# Formation energy, density and volume per atom of crystals of space group Pm

The table below lists the formation energy, density and volume per atom of 8 crystals of space group Pm, calculated with PBE in VASP.

| crystal | formation energy (eV/atom) | density (g/cm³) | volume per atom (Å³) |
|---|---|---|---|
| SiSnPb | 0.2627 | 6.009 | 32.609 |
| Al3Ga3Sb4As2 | -0.2127 | 4.584 | 27.982 |
| Al4As3P | -0.2475 | 3.190 | 23.665 |
| NiOs3Sb3As5 | -0.0992 | 9.956 | 19.032 |
| CeYZn2Cu2P4 | -0.7677 | 5.541 | 18.304 |
| TaNb5S4O4 | -1.4790 | 5.878 | 16.905 |
| Zr3MoSi4 | -0.7208 | 5.949 | 16.815 |
| ZrHf2Ti3H6 | -0.3577 | 7.254 | 11.405 |

The formation energy and the volume per atom show a broad tendency to go together. Crystals with a higher formation energy mostly also have a larger volume per atom. The trend does not hold for all pairs. The formation energy of ZrHf2Ti3H6 is higher than that of CeYZn2Cu2P4 (-0.3577 eV/atom against -0.7677 eV/atom), but its volume per atom is smaller (11.405 Å³ against 18.304 Å³). The crystals SiSnPb and ZrHf2Ti3H6 mark the two ends of the range in volume per atom, with 32.609 Å³ and 11.405 Å³, respectively.